# Calculated elastic constant C12, minimum optical phonon frequency, elastic constant C33 and elastic constant C13 of crystals that contain molybdenum

Consider 6 crystals that contain molybdenum. For each of them, elastic constant C12, minimum optical phonon frequency, elastic constant C33 and elastic constant C13 were calculated with PET-OMat-S, using UPET 0.3.1, and the results are collected in the table.

<table>
<tr><th>crystal</th><th>C12 (GPa)</th><th>min. optical phonon at Γ (cm⁻¹)</th><th>C33 (GPa)</th><th>C13 (GPa)</th></tr>
<tr><td>NaLi2CuMoSe4 (P-42m)</td><td>19.0</td><td>65</td><td>48.3</td><td>18.9</td></tr>
<tr><td>KLiMoN2 (P-4m2)</td><td>112.6</td><td>58</td><td>84.0</td><td>23.6</td></tr>
<tr><td>Zr2Fe8WMo (P3m1)</td><td>45.2</td><td>59</td><td>233.0</td><td>78.7</td></tr>
<tr><td>Ti3Ni2Mo (P4/mmm)</td><td>155.3</td><td>90</td><td>241.2</td><td>99.2</td></tr>
<tr><td>NbMo3 (P4/mmm)</td><td>199.7</td><td>157</td><td>400.0</td><td>145.5</td></tr>
<tr><td>NbMoCN (P3m1)</td><td>181.2</td><td>144</td><td>622.7</td><td>209.0</td></tr>
</table>

At the top of the range stands NbMo3, with a minimum optical phonon frequency of 157 cm⁻¹. At the bottom stands KLiMoN2, with 58 cm⁻¹. If the rows are compared pairwise, the one with the higher minimum optical phonon frequency usually also has the higher elastic constant C13. Against the tendency, NaLi2CuMoSe4 combines a higher minimum optical phonon frequency than KLiMoN2 (65 cm⁻¹ against 58 cm⁻¹) with an elastic constant C13 that is lower (18.9 GPa against 23.6 GPa).